### Results for crystals of space group Pmn2_1: mean nearest-neighbour distance and density

The table lists the mean nearest-neighbour distance and density of 12 crystals of space group Pmn2_1, calculated with PBEsol in Quantum ESPRESSO. No calculation was needed for the mean atomic mass, which followed from the formula.

| crystal | mean nearest-neighbour distance (Å) | density (g/cm³) | mean atomic mass (u) |
|---|---|---|---|
| SiP2C | 1.888 | 3.0 | 26 |
| NbNCl | 2.077 | 3.8 | 47 |
| CrCS | 1.801 | 5.0 | 32 |
| GaInSb2 | 2.686 | 5.7 | 107 |
| ZnCdO2 | 2.018 | 6.3 | 52 |
| ScTaAl2 | 2.632 | 6.4 | 70 |
| YTi2AuO6 | 1.941 | 6.8 | 48 |
| CoSbS | 2.315 | 7.1 | 71 |
| VWO4 | 1.931 | 7.4 | 50 |
| Mo2SiC | 2.174 | 7.6 | 58 |
| PdPtSiGe | 2.447 | 10.9 | 101 |
| OsSnO | 2.104 | 11.5 | 108 |

OsSnO had the highest density, at 11.5 g/cm³, and SiP2C the lowest, at 3.0 g/cm³. The density mostly rose with the mean atomic mass across the table. GaInSb2 and VWO4 went against this tendency. GaInSb2 had the higher mean atomic mass (107 u against 50 u), yet its density (5.7 g/cm³) was lower than that of VWO4 (7.4 g/cm³). Despite heavier atoms, GaInSb2 fell below VWO4 in density. The larger volume per atom of GaInSb2, 31.400 Å³ against 11.195 Å³, explained this, as density is the mean atomic mass over the volume per atom. The mean atomic mass hardly differed between GaInSb2 (107 u) and OsSnO (108 u), while the density did: 5.7 g/cm³ against 11.5 g/cm³.